Computed values of density of states near the Fermi level, change in volume per atom and distance to the site's neighbours for point defects in crystals that contain vanadium

The following values of density of states near the Fermi level, change in volume per atom and distance to the site's neighbours were computed for 16 point defects in crystals that contain vanadium. All calculations were performed with PBEsol in Quantum ESPRESSO.

| crystal | crystal structure | defect | DOS within 0.4 eV of the Fermi level (states/eV per atom) | change in volume (%) | mean distance to neighbours (Å) |
|---|---|---|---|---|---|
| TaVC | P-3m1 | Zr-doped, cell of 24 atoms | 0.51 | 2.84 | 2.2146 |
| V2N | P-31m | O-doped, cell of 27 atoms | 0.63 | 0.18 | 1.9955 |
| TaVC2 | I4_1/amd | Mn-doped, cell of 32 atoms | 0.51 | −1.64 | 2.0908 |
| VW | Cmmm | 25% Ti | 1.00 | 2.15 | 2.6693 |
| V5SiB2 | I4/mcm | 25% C | 0.39 | −1.51 | 1.8852 |
| VB2 | P6/mmm | 12.5% W | 0.39 | 1.79 | 2.3214 |
| V | bcc | Ag-doped, cell of 54 atoms | 1.49 | 0.71 | 2.6818 |
| VN | NiAs type | 25% O | 0.53 | 1.33 | 2.0933 |
| Ta2V2CrN5 | P3m1 | 6.67% C | 0.35 | 0.38 | 2.1326 |
| VMo3N4 | P-3m1 | Ti-doped, cell of 32 atoms | 0.41 | 0.57 | 2.1160 |
| HfVSi | P4/nmm | 25% Zr | 0.50 | 0.63 | 2.7138 |
| V2SiC | R-3m | 14.3% N | 0.89 | −0.06 | 1.9705 |
| V2PC | P6_3/mmc | 25% Cr | 0.65 | −1.48 | 1.9922 |
| VNi2 | Immm | 20% Nb, −0.5% biaxial strain in the (100) plane | 0.85 | 2.27 | 2.5510 |
| VWC2 | Pmm2 | 12.5% Cr | 0.56 | −0.61 | 2.0998 |
| V2Co3Si4 | P-3m1 | 16.7% Pd | 0.59 | 3.36 | 2.4727 |

The distance to the site's neighbours ranges from 1.8852 Å for V5SiB2 with 25% C to 2.7138 Å for HfVSi with 25% Zr. As a rule, though not without exceptions, the distance to the site's neighbours is larger for those crystals whose change in volume per atom is larger. Exceptions do occur. For Zr-doped TaVC, a change in volume per atom of 2.84 % is found together with a distance to the site's neighbours of 2.2146 Å, and for HfVSi with 25% Zr, a change in volume per atom of 0.63 % together with a distance to the site's neighbours of 2.7138 Å. Thus Zr-doped TaVC has the larger change in volume per atom, but its distance to the site's neighbours is smaller.